### Work function and density of states near the Fermi level for a set of sheets that contain hafnium

This table contains 6 sheets that contain hafnium. Their work function and density of states near the Fermi level were computed with rev-vdW-DF2 in CP2K 2026.2. Before the present calculations, all structures had been relaxed using PBE+D3(BJ).

```
crystal             form  work function (eV)  DOS within 0.2 eV of the Fermi level (states/eV per atom)
Hf2Te2SeS   single layer                 5.0                                                      0.177
HfTaSn2S8       2 layers                 6.1                                                      0.148
ZrHfTaSe6       2 layers                 5.1                                                      0.382
HfTeSe          2 layers                 5.0                                                      0.185
ZrHf2TaSe8  single layer                 5.2                                                      0.306
ZrHfTe2Se2      4 layers                 4.9                                                      0.190
```

No consistent connection is found here between density of states near the Fermi level and work function.